Calculations with PBEsol, run in Quantum ESPRESSO, supplied the net spin moment per atom, density of states near the Fermi level and degree of spin polarisation near the Fermi level of the 10 crystals that contain cobalt collected in the table below. Unlike the other columns, the mean atomic mass needs no calculation of this kind, since it comes straight from the formula.

| crystal | net moment per atom (μB) | DOS within 0.2 eV of the Fermi level (states/eV per atom) | degree of spin polarisation (%) | mean atomic mass (u) |
|---|---|---|---|---|
| CoCu5 (P2/m) | 0.230 | 0.6 | 41.8 | 62.78 |
| ZrCoN2 (R-3m) | 0.231 | 0.6 | 79.6 | 44.54 |
| CoCu3 (P-6m2) | 0.395 | 0.6 | 48.1 | 62.39 |
| CoAg2Sn (F-43m) | 0.242 | 0.7 | 44.6 | 98.35 |
| CoPb2N2 (I4/mmm) | 0.450 | 0.7 | 41.7 | 100.27 |
| ZnFeCo2Ni4 (Pmm2) | 0.985 | 0.9 | 58.2 | 59.23 |
| CoCuPt (P3m1) | 0.664 | 0.9 | 62.2 | 105.85 |
| FeCo2 (R3m) | 1.903 | 1.0 | 42.7 | 57.90 |
| Co3Ni3Pt2 (P4mm) | 1.031 | 1.1 | 63.2 | 92.88 |
| Co4PdPt5 (P4/m) | 0.999 | 1.4 | 62.8 | 131.76 |

There is a general trend linking the two properties. Crystals whose net spin moment per atom is larger mostly have a density of states near the Fermi level that is higher too. The trend does not always hold. FeCo2 has a larger net spin moment per atom than Co4PdPt5 (1.903 μB against 0.999 μB), yet its density of states near the Fermi level is lower: 1.0 states/eV per atom compared with 1.4 states/eV per atom. A mean density of states near the Fermi level of 1.1 states/eV per atom for the 3 crystals that contain platinum stands against 0.7 states/eV per atom for all the others.